The values below were calculated, not measured. They cover band gaps for 11 crystals of space group F-43m that contain selenium and were obtained with PBE in SIESTA 5.4.2. The crystal structures had been relaxed with PBEsol beforehand. Unlike the other columns, the mean atomic mass followed directly from the formula.

```
crystal     mean atomic mass (u)  band gap (eV)
CaMgSc4Se8                 62.57           1.53
MgSc4CdSe8                 67.74           0.76
MgCr4CdSe8                 69.75           0.71
MgSc4MnSe8                 63.63           0.68
LiLu4AlSe8                 97.54           0.60
MgSc4ZnSe8                 64.38           0.57
GaNi4CuSe8                 71.41           0.00
AlMo4Se8                   80.20           0.00
GaMo4Se8                   83.48           0.00
InMo4Se8                   86.95           0.00
Al4FeHgSe8                 71.15           0.00
```

The 5 crystals that contain magnesium had a mean band gap of 0.85 eV, the others one of 0.10 eV. A tendency showed between band gap and mean atomic mass: as one rose, the other mostly fell. Against this tendency, LiLu4AlSe8 had a larger band gap than GaNi4CuSe8 (0.60 eV and 0.00 eV) but a higher mean atomic mass (97.54 u and 71.41 u).